### Minimum direct gap and lattice parameter a for crystals of space group R-3 that contain oxygen

Covered here: 18 crystals of space group R-3 that contain oxygen, each with its minimum direct gap and lattice parameter a as calculated by WC in SIESTA.

```
crystal    minimum direct gap (eV)  a (Å)
AlCuC2O6                       1.3  4.588
Li2NbBiO6                      1.3  5.262
Li2NbVO6                       1.5  5.071
Ba2BiSbO6                      2.3  6.137
Li8PbO6                        2.3  5.591
MgSnO3                         2.5  5.340
TaNbH2O6                       2.6  4.653
AlInO3                         2.6  5.146
Li2NbSbO6                      2.8  5.200
Li2TaNbO6                      2.9  5.193
CdTiO3                         3.1  5.255
TiZnO3                         3.2  5.080
ScInO3                         3.2  5.443
BaTiO3                         3.6  5.418
MgTiO3                         3.6  5.075
BaZrB2O6                       4.3  5.178
MgCdC2O6                       4.5  4.824
ScAlO3                         4.6  5.048
```

- No clear relation between lattice parameter a and minimum direct gap appears in this table.
- Crystals that contain barium, 3 in all, reach a mean lattice parameter a of 5.578 Å. The remaining ones come to 5.118 Å.
- Ba2BiSbO6 has the largest lattice parameter a in the table, at 6.137 Å, and AlCuC2O6 the smallest, at 4.588 Å.